Calculations with r2SCAN, performed in VASP, provide the band gaps of 10 crystals that contain gallium, which are shown in the table. The crystal structures were relaxed beforehand with a different method, PBE. Unlike the other columns, the mean atomic mass is not calculated but is fixed by the chemical formula.

<table>
<tr><th>crystal</th><th>structure</th><th>mean atomic mass (u)</th><th>band gap (eV)</th></tr>
<tr><td>Ga7Sb3As3P</td><td>P1</td><td>79</td><td>0.456</td></tr>
<tr><td>AlGa3Sb2P6</td><td>P1</td><td>55</td><td>0.185</td></tr>
<tr><td>Ga2In2Sb2AsP</td><td>P1</td><td>90</td><td>0.179</td></tr>
<tr><td>MgGa2O4</td><td>spinel</td><td>33</td><td>3.733</td></tr>
<tr><td>AlGaAg2S4</td><td>I-42m</td><td>55</td><td>1.340</td></tr>
<tr><td>AlGa3S6</td><td>Cm</td><td>43</td><td>1.579</td></tr>
<tr><td>AlGa5Sb3P3</td><td>Cm</td><td>69</td><td>0.433</td></tr>
<tr><td>GaAl3N4</td><td>Cm</td><td>26</td><td>3.916</td></tr>
<tr><td>AlGaIn2N4</td><td>P3m1</td><td>48</td><td>0.740</td></tr>
<tr><td>AlGaIn2As4</td><td>P3m1</td><td>78</td><td>0.169</td></tr>
</table>

As a rule, though not without exceptions, the crystals whose band gap is larger are those whose mean atomic mass is lower. The comparison of Ga7Sb3As3P with AlGa3Sb2P6 runs against this pattern. Although Ga7Sb3As3P has a larger band gap (0.456 eV versus 0.185 eV), its mean atomic mass of 79 u is higher than that of AlGa3Sb2P6 (55 u). In this set, GaAl3N4 stands at the top in band gap, with 3.916 eV, and AlGaIn2As4 at the bottom, with 0.169 eV. Averaged over the 4 crystals that contain phosphorus, the band gap is 0.313 eV. For the remaining crystals the mean is 1.913 eV.